### The volume per atom and Fermi velocity of crystals that contain nickel compared

For this exercise we take 8 crystals that contain nickel and tabulate their volume per atom and Fermi velocity, values that were calculated with BLYP using SIESTA 5.4.2. Note that the column for the mean atomic mass comes from the formula alone and not from the calculations.

```
crystal	structure	mean atomic mass (u)	volume per atom (Å³)	mean Fermi velocity (×10⁵ m/s)
NiH	rock salt	30	6.771	3.86
AlNi	CsCl type	43	12.636	7.06
NiSi	NiAs type	43	13.498	6.79
NiSi	CsCl type	43	12.081	6.54
NiSi	P6_3/mmc	43	16.228	6.36
NiSi	zinc blende	43	17.947	8.01
CoNi	NiAs type	59	11.242	3.06
NiCu	P4/mmm	61	11.790	2.77
```

The Fermi velocity and the volume per atom tend to rise together: where the Fermi velocity is higher, the volume per atom is usually larger too. A case that runs against it is NiH, whose Fermi velocity of 3.86 ×10⁵ m/s exceeds the 2.77 ×10⁵ m/s of NiCu, while its volume per atom of 6.771 Å³ is smaller than the value for NiCu, 11.790 Å³. Taking the 4 crystals that contain silicon as one group, we find a mean Fermi velocity of 6.92 ×10⁵ m/s, and for all other crystals 4.19 ×10⁵ m/s. Of all the crystals in the table, NiSi (zinc blende) has the highest Fermi velocity, 8.01 ×10⁵ m/s, and NiCu the lowest, 2.77 ×10⁵ m/s. We should expect the volumes from BLYP to be slightly too large and the densities correspondingly slightly too low.